Calculated band gaps of crystals of four elements

For this entry we calculated the band gaps of 9 crystals of four elements, using PBE as implemented in CP2K 2026.2. The atomic positions and cell shapes used here were obtained earlier with PBEsol. Unlike the other columns, the mean atomic mass is simply worked out from the formula.

```
crystal               band gap (eV)  mean atomic mass (u)
Ti2Ta2NbIr5 (P4/mmm)          0.000                 151.2
Ni4Pd3Pt4Si5 (Pm)             0.000                  92.2
SrHf2PbO6 (Amm2)              3.437                  74.8
Nb2SnPb3O9 (P-3m1)            1.363                  71.3
ZrTiPb2O6 (R3m)               2.508                  64.9
Ba2YTaO6 (P4/mmm)             2.587                  64.1
Nb4VRuN6 (P3m1)               0.000                  50.6
La2Ti3NiO10 (I-4m2)           0.000                  40.0
ScAl2InN4 (P3m1)              1.655                  33.7
```

Split the table in two: the 3 crystals that contain lead average 2.436 eV in band gap, and the rest average 0.707 eV. In this table, the band gap and the mean atomic mass show no clear relation to each other.